We report here the bulk modulus, density, mean nearest-neighbour distance and shear modulus of 9 elemental crystals, as calculated at the PET-MAD-S 1.6 level in UPET 0.3.1.

```
crystal	bulk modulus (GPa)	density (g/cm³)	mean nearest-neighbour distance (Å)	shear modulus (GPa)
Bi (bcc)	56	11.198	3.43	10.90
Mg (hcp)	38	1.773	3.17	20.60
Ga (fcc)	47	6.496	2.93	1.39
Sb (R-3m)	34	6.379	2.92	21.65
Al (P6_3/mmc)	86	2.803	2.82	31.74
Ru (fcc)	255	12.349	2.68	152.87
Ru (hcp)	263	12.418	2.64	153.30
S (Pm-3m)	81	3.120	2.57	13.33
Si (R-3)	81	2.564	2.35	64.12
```

Ru (hcp) shows the highest bulk modulus (263 GPa) and Sb the lowest (34 GPa). Broadly speaking, the bulk modulus follows the shear modulus: where one is higher, the other is usually higher. Sb and Bi depart from this pattern: with 21.65 GPa against 10.90 GPa, Sb has the higher shear modulus, yet its bulk modulus of 34 GPa is lower than the 56 GPa found for Bi.